This table covers 19 films with (100) faces. For each, the minimum direct gap and ionisation energy were computed with PBE+D4. CP2K 2026.2 was used. For the structures, an earlier relaxation with PBEsol was used.

```
crystal,crystal structure,film,minimum direct gap (eV),ionisation energy (eV)
Ga2O3(100),C2/m,11.9 Å,2.26,7.02
SiO2(100),Pna2_1,10.2 Å,2.68,6.97
CsSrBr3(100),Pnma,12.6 Å,4.14,6.60
MgH2(100),rutile,20.1 Å,3.67,6.26
Zn3SeS2(100),Imm2,5.8 Å,2.36,5.87
CsCNO(100),Pnma,11.7 Å,4.45,5.77
Zn2HgSeS2(100),Imm2,7.9 Å,1.58,5.74
Al5As3P2(100),Imm2,7.9 Å,1.32,5.64
In3AsP2(100),I-4m2,6.3 Å,1.02,5.12
Cd3Hg2Te5(100),I-4m2,6.9 Å,1.31,5.00
GaInAs2(100),–,"12 Å, As at the surface",0.93,4.98
Ga3In3As5N(100),–,"12 Å, N at the surface",0.65,4.92
AlGa4As5(100),I-4,13.5 Å,0.92,4.91
GaIn2As2N(100),Imm2,7.7 Å,0.82,4.89
Ga3In3SbAs5(100),–,"12 Å, Sb at the surface",0.96,4.85
In5Sb2As3(100),I-4m2,4.4 Å,0.96,4.75
CsAg3S2(100),C2/m,14.6 Å,0.53,3.97
Ca4P2O(100),I4/mmm,8.9 Å,0.91,2.89
Sr4Sb2O(100),I4/mmm,9.9 Å,0.43,2.71
```

At the top of the range in ionisation energy stands Ga2O3(100), with 7.02 eV. At the bottom stands Sr4Sb2O(100), with 2.71 eV. A tendency is seen between minimum direct gap and ionisation energy. Where the minimum direct gap is larger, the ionisation energy is mostly higher too.

Against this tendency, the ionisation energy of CsCNO(100) (5.77 eV) is lower than that of Ga2O3(100) (7.02 eV), although CsCNO(100) has a larger minimum direct gap (4.45 eV against 2.26 eV). Of these crystals, 3 contain antimony. Their mean ionisation energy is 4.10 eV. For the others, it is 5.41 eV. A close pair in minimum direct gap is formed by AlGa4As5(100) and Ca4P2O(100), with 0.92 eV and 0.91 eV. In ionisation energy they are clearly apart: 4.91 eV and 2.89 eV.